Results for crystals of space group Cc: density and band gap

The following 15 crystals of space group Cc were calculated with r2SCAN in GPAW, and the table gives their density and band gap. The mean atomic mass requires no calculation beyond the formula of each crystal.

| crystal | density (g/cm³) | mean atomic mass (u) | band gap (eV) |
|---|---|---|---|
| Cu2SnTe3 | 6.1 | 105 | 0.000 |
| BaHfGe2Cl | 6.2 | 99 | 0.000 |
| Ge3Sn | 5.9 | 84 | 0.000 |
| WMoN2 | 12.6 | 77 | 0.000 |
| SnSeS | 4.2 | 77 | 1.938 |
| Li2HgSiTeSe3 | 4.8 | 76 | 1.348 |
| Ga2TeSeS | 4.6 | 76 | 2.253 |
| Si2Ge3Sn | 4.6 | 65 | 0.651 |
| WSnO5 | 7.6 | 55 | 1.899 |
| SnO2 | 3.8 | 50 | 2.923 |
| AlIn2N3 | 6.1 | 50 | 1.085 |
| ZrTi3Si4 | 4.6 | 43 | 0.000 |
| GeO2 | 3.6 | 35 | 4.154 |
| SiO2 | 2.2 | 20 | 6.369 |
| SiC3 | 3.6 | 16 | 1.703 |

Of the crystals listed, WMoN2 has the highest density, at 12.6 g/cm³, and SiO2 the lowest, at 2.2 g/cm³. In general, the band gap is smaller where the density is higher. The relation is a tendency, not a rule.

The tendency does not hold for WSnO5 compared with ZrTi3Si4. With a higher density (7.6 g/cm³, against 4.6 g/cm³ for ZrTi3Si4), WSnO5 has a larger band gap, 1.899 eV against 0.000 eV. Going down the group with the other elements unchanged (SiO2 2.2 g/cm³, GeO2 3.6 g/cm³, SnO2 3.8 g/cm³), the density increases at each step. For the 5 crystals in the table that contain silicon, the density averages 4.0 g/cm³. The remaining crystals average 6.1 g/cm³.